## Numerical results for point defects in crystals that contain lutetium: outward shift of the neighbours and maximum shift of a host atom

This table contains 14 point defects in crystals that contain lutetium. For each, the outward shift of the neighbours and maximum shift of a host atom were calculated with PET-MAD-S 1.6 in UPET 0.3.1.

| crystal | crystal structure | defect | mean outward shift of neighbours (Å) | max. shift of a host atom (Å) |
|---|---|---|---|---|
| LuPtBi | half-Heusler | Lu vacancy, cell of 23 atoms | 0.10 | 0.10 |
| Lu2YN3 | Immm | Y-on-Lu antisite, cell of 30 atoms | 0.03 | 0.03 |
| LuCu5 | F-43m | Cu vacancy (16-fold site), cell of 23 atoms | 0.02 | 0.03 |
| Lu2CdS4 | spinel | S-on-Cd antisite, cell of 28 atoms | 0.01 | 0.27 |
| ThLuAl6 | P-6m2 | Al vacancy (12-fold site), cell of 23 atoms | -0.01 | 0.08 |
| LuRu2Si2 | I4/mmm | Ru-on-Lu antisite, cell of 25 atoms | -0.01 | 0.08 |
| LuH2 | fluorite | H vacancy, cell of 23 atoms | -0.02 | 0.02 |
| LuNiSb | half-Heusler | Ni vacancy, cell of 23 atoms | -0.03 | 0.14 |
| LuMgGa3In3 | P-4m2 | Mg vacancy, cell of 31 atoms | -0.08 | 0.21 |
| LuMg | CsCl type | Mg vacancy, cell of 31 atoms | -0.10 | 0.10 |
| LaLu2Ga4In5 | Pmm2 | In vacancy (site 2 of 5), cell of 23 atoms | -0.13 | 0.59 |
| LuNi2B2C | I4/mmm | B vacancy, cell of 29 atoms | -0.15 | 0.15 |
| LuYSe2F2 | R-3m | F vacancy, cell of 23 atoms | -0.24 | 0.60 |
| LuInAu2 | Heusler | Lu vacancy, cell of 31 atoms | -0.32 | 0.32 |

In the table, the outward shift of the neighbours of the Lu vacancy in LuPtBi (0.10 Å) is the largest, and that of the Lu vacancy in LuInAu2 (-0.32 Å) the smallest. In most cases, a larger maximum shift of a host atom goes with a smaller outward shift of the neighbours. The Lu vacancy in LuPtBi and the H vacancy in LuH2 depart from this tendency. The maximum shift of a host atom of the Lu vacancy in LuPtBi is larger (0.10 Å against 0.02 Å), but its outward shift of the neighbours is larger (0.10 Å against -0.02 Å). The comparison of the S-on-Cd antisite in Lu2CdS4 with the Mg vacancy in LuMg gives a further exception. Although the maximum shift of a host atom of the S-on-Cd antisite in Lu2CdS4 is larger (0.27 Å against 0.10 Å), its outward shift of the neighbours is larger than that of the Mg vacancy in LuMg (0.01 Å against -0.10 Å). A mean outward shift of the neighbours of -0.18 Å is found for the 3 crystals that contain indium, compared with -0.04 Å for the rest.